Band gap, volume per atom, density and formation energy: results for crystals of space group P2

For 10 crystals of space group P2, band gap, volume per atom, density and formation energy were calculated with r2SCAN using the unnamed plane-wave code. The results are listed below.

```
crystal       band gap (eV)  volume per atom (Å³)  density (g/cm³)  formation energy (eV/atom)
Hf3SnO8                4.41                 12.16            8.902                      −3.285
SiSn2PbO8              1.46                 11.14            7.461                      −1.772
TaNbGa2O8              3.75                 10.60            7.065                      −2.627
TaVSi4                 0.00                 13.53            7.041                      −0.437
Hf3SnSe8               0.00                 25.48            6.984                      −1.112
Y2Sc2AlIn3N8           1.71                 12.40            6.287                      −1.070
TiVSi2Ge2              0.00                 14.15            5.872                      −0.331
Hf3SnS8                0.52                 22.08            5.707                      −1.375
HfSiO4                 5.28                 15.33            4.886                      −3.227
Zr2HfSi3O12            5.36                 15.52            3.788                      −3.209
```

The highest formation energy in the table belongs to TiVSi2Ge2 at −0.331 eV/atom, the lowest to Hf3SnO8 at −3.285 eV/atom. Crystals with a higher formation energy mostly have a smaller band gap. Y2Sc2AlIn3N8 and Hf3SnS8 run against this tendency. Y2Sc2AlIn3N8 has the higher formation energy, −1.070 eV/atom against −1.375 eV/atom, yet its band gap is larger: 1.71 eV against 0.52 eV. Replacing one element by the next heavier one in its group raises formation energy each time: Hf3SnO8 −3.285 eV/atom, Hf3SnS8 −1.375 eV/atom, Hf3SnSe8 −1.112 eV/atom.

Not every crystal here is known to be makeable, since calculations of this kind do not show that. Some exist only on paper.